**Calculated mean nearest-neighbour distance, minimum direct gap and ionisation energy for single layers**

The table below lists the mean nearest-neighbour distance, minimum direct gap and ionisation energy of 15 single layers, calculated with PBE+D4 in CP2K.

| crystal | mean nearest-neighbour distance (Å) | minimum direct gap (eV) | ionisation energy (eV) |
|---|---|---|---|
| AlN | 1.7944 | 4.226 | 5.30 |
| SbPO4 | 1.6374 | 4.093 | 6.62 |
| AlGaCl6 | 2.3426 | 3.897 | 7.96 |
| GaN | 1.8554 | 2.533 | 5.28 |
| GaSe | 2.4619 | 2.150 | 5.93 |
| In2S3 | 2.5030 | 1.840 | 6.08 |
| InSe | 2.6660 | 1.694 | 6.02 |
| Bi2S3 | 2.6760 | 1.572 | 6.03 |
| Bi2Se3 | 2.9104 | 1.321 | 5.93 |
| Bi2TeSe2 | 2.9411 | 1.277 | 5.55 |
| Bi2Te3 | 3.1046 | 1.270 | 5.38 |
| As2Te2Se | 2.6516 | 1.188 | 4.87 |
| Bi4Te2Se3S | 2.9364 | 1.116 | 5.36 |
| BiSbTe3 | 3.0558 | 0.974 | 4.35 |
| Bi2As2Te2SeS3 | 2.6951 | 0.811 | 4.99 |

The minimum direct gap and the mean nearest-neighbour distance mostly moved in opposite directions: where the minimum direct gap was larger, the mean nearest-neighbour distance was usually smaller. An exception to this was found in Bi2Te3 compared with Bi2As2Te2SeS3: 1.270 eV against 0.811 eV for the minimum direct gap, which is larger for Bi2Te3, but 3.1046 Å against 2.6951 Å for the mean nearest-neighbour distance, which is larger for Bi2Te3. The mean nearest-neighbour distance ranged from 1.6374 Å for SbPO4 to 3.1046 Å for Bi2Te3.